What this table holds is the formation energy, shear modulus, basal-plane Drude plasma energy and c-axis product of resistivity and mean free path of 9 crystals of three elements. None of it is measured: every value comes from r2SCAN calculations run in the unnamed plane-wave code.

| crystal | formation energy (eV/atom) | shear modulus (GPa) | basal-plane Drude plasma energy (eV) | c-axis product of resistivity and mean free path (×10⁻¹⁶ Ω m²) |
|---|---|---|---|---|
| ZrVC2 (P4/mmm) | -0.5916 | 182.71 | 4.1 | 7.5 |
| Ta2CuRu (I4/mmm) | -0.0916 | 58.80 | 5.8 | 8.5 |
| Ta2WN3 (P-62m) | -0.9982 | 149.40 | 3.9 | 9.0 |
| LiAgGe (P6_3/mmc) | -0.1204 | 20.97 | 5.9 | 9.0 |
| TaWGe (P3m1) | 0.3300 | 66.57 | 4.2 | 11.4 |
| Cu2PtRh (P4mm) | -0.0211 | 77.02 | 6.0 | 11.5 |
| Mo2SiP (P-6m2) | -0.5067 | 129.09 | 4.5 | 12.8 |
| NbAl2Ir (P4/mmm) | -0.5784 | 78.11 | 6.2 | 20.8 |
| Cu2RuMo (P4/mmm) | 0.2890 | 73.02 | 7.1 | 28.5 |

Of all the crystals here, the shear modulus is highest for ZrVC2 (182.71 GPa) and lowest for LiAgGe (20.97 GPa). Looking across the table, a higher formation energy tends to come with a lower shear modulus. An exception is Cu2RuMo: its formation energy is higher than that of LiAgGe (0.2890 eV/atom against -0.1204 eV/atom), yet its shear modulus is higher (73.02 GPa against 20.97 GPa).